**The gap between filled and empty levels and maximum atomic spin moment of point defects in crystals that contain bromine**

In the table, 10 point defects in crystals that contain bromine appear with their gap between filled and empty levels and maximum atomic spin moment. Each value was calculated with PBE in the unnamed plane-wave code.

```
crystal      crystal structure                                                                                                     defect  gap between filled and empty levels (eV)  max. spin moment of an atom (μB)
MnBr2                        –                                                                                              25% Li, sheet                                       0.0                               4.2
Ti2Br3Cl3                    –                                                                          Pb-doped, sheet, cell of 32 atoms                                       0.0                               0.8
SrHBr                   P4/nmm                                                                                  S-doped, cell of 48 atoms                                       0.5                               0.5
Sc2Br3F3                     –                                                                          Te-doped, sheet, cell of 32 atoms                                       0.7                               0.4
PbBr2                        –                                                                                              25% Sb, sheet                                       0.4                               0.4
Pb2BrClF2                 P4mm                                                                                  O-doped, cell of 24 atoms                                       0.3                               0.4
Cs2SnI3Br3                Fmm2                                                                                 Te-doped, cell of 36 atoms                                       0.2                               0.4
AuBr                      Fddd                                                             6.25% S, +2% biaxial strain in the (110) plane                                       0.3                               0.4
CdBr2                        –                                                                          In-doped, sheet, cell of 36 atoms                                       0.2                               0.3
Cs2Rb2BrCl3               Pmm2  Cl vacancy (next to 2 Br, 4 Cl, 4 Cs and 4 Rb), +0.8% biaxial strain in the (100) plane, cell of 31 atoms                                       0.1                               0.0
```

At one end of the range stood MnBr2 with 25% Li, with a maximum atomic spin moment of 4.2 μB, the largest maximum atomic spin moment in the table. At the other end stood the Cl vacancy in Cs2Rb2BrCl3, with 0.0 μB. Knowing the maximum atomic spin moment of a crystal in this set did not tell us much about its gap between filled and empty levels.